Calculated transverse speed of sound and density for crystals of space group I-4m2 that contain phosphorus

The table lists the transverse speed of sound and density of 15 crystals of space group I-4m2 that contain phosphorus, all calculated with GFN1-xTB in tblite 0.8.0. Whether each of these crystals can be made is not something these calculations can decide, and some of them have so far existed only on paper.

| crystal | transverse speed of sound (km/s) | density (g/cm³) |
|---|---|---|
| Al5AsP4 | 3.74 | 2.58 |
| Al3AsP2 | 3.52 | 2.81 |
| Al2InP3 | 3.16 | 3.14 |
| AlGa2P3 | 3.42 | 3.25 |
| Al2GaAsP2 | 3.24 | 3.31 |
| Al2InAsP2 | 2.70 | 3.70 |
| Al2In3P5 | 2.73 | 3.77 |
| Al2GaAs2P | 2.90 | 3.80 |
| AlIn2P3 | 2.66 | 3.94 |
| Ga3AsP2 | 2.91 | 4.17 |
| AlIn4P5 | 2.52 | 4.19 |
| Al3Ga4As6P | 2.65 | 4.36 |
| GaIn2AsP2 | 2.23 | 4.79 |
| In3AsP2 | 2.06 | 4.93 |
| In5As2P3 | 1.98 | 5.00 |

The transverse speed of sound ranges from 1.98 km/s for In5As2P3 up to 3.74 km/s for Al5AsP4. The transverse speed of sound and the density largely run against each other: a higher transverse speed of sound usually comes with a lower density. Not every pair fits, however. Compared with Al2InAsP2, Ga3AsP2 has the higher transverse speed of sound, 2.91 km/s against 2.70 km/s, and still its density of 4.17 g/cm³ is higher than the 3.70 g/cm³ of Al2InAsP2. A mean transverse speed of sound of 3.02 km/s belongs to the 11 crystals that contain aluminium, and one of 2.29 km/s to all the others. The transverse speed of sound falls step by step along Al3AsP2 3.52 km/s, Ga3AsP2 2.91 km/s, In3AsP2 2.06 km/s, where one element is replaced by the next one down its group.